**Defect formation energy and maximum shift of a host atom in oxygen interstitials**

For 17 oxygen interstitials, the defect formation energy and maximum shift of a host atom given below were calculated with MACE-MPA-0+D3(BJ), using MACE 0.3.16.

```
crystal,crystal structure,defect,defect formation energy (eV),max. shift of a host atom (Å)
Al3In2Sb3P2,R3m,"O interstitial, cell of 31 atoms",-3.1,0.42
Hf5Se9S,P3m1,"O interstitial, cell of 46 atoms",-2.1,2.14
MgZn2Te3,P3m1,"O interstitial, cell of 25 atoms",-1.8,1.29
Al2Os,I4/mmm,"O interstitial, −1.6% biaxial strain in the (001) plane, cell of 28 atoms",-0.4,0.32
Sr3GeO5,P-43m,"O interstitial, cell of 37 atoms",-0.3,0.23
AlCl3,C2/m,"O interstitial, −1.5% biaxial strain in the (001) plane, cell of 33 atoms",-0.1,0.98
AlGaCu2O4,P2/m,"O interstitial, cell of 33 atoms",0.1,0.23
CdBr2,R-3m,"O interstitial, cell of 37 atoms",0.4,0.79
Th2SiGeO8,I-4m2,"O interstitial, cell of 49 atoms",1.4,0.97
K2TaNbO6,Amm2,"O interstitial, cell of 31 atoms",1.5,0.71
SiGe5N8,F-43m,"O interstitial, cell of 29 atoms",1.8,0.49
ZrHf2TiO8,I-42m,"O interstitial, cell of 25 atoms",1.8,0.67
Al4SiO8,C2/m,"O interstitial, cell of 27 atoms",2.1,0.80
ZrHf3O8,I-42m,"O interstitial, cell of 25 atoms",2.2,0.89
Si3N4,I-43d,"O interstitial, cell of 29 atoms",2.5,0.56
Si3GeO8,Pmmm,"O interstitial, cell of 37 atoms",4.7,0.71
SiO2,rutile,"O interstitial, cell of 49 atoms",5.2,0.89
```

- Of the crystals listed, the O interstitial in SiO2 has the highest defect formation energy (5.2 eV) and the O interstitial in Al3In2Sb3P2 the lowest (-3.1 eV).
- The defect formation energy does not vary in any consistent way with the maximum shift of a host atom among these crystals.
- The mean defect formation energy is 3.0 eV for the 6 crystals that contain silicon and -0.2 eV for the rest.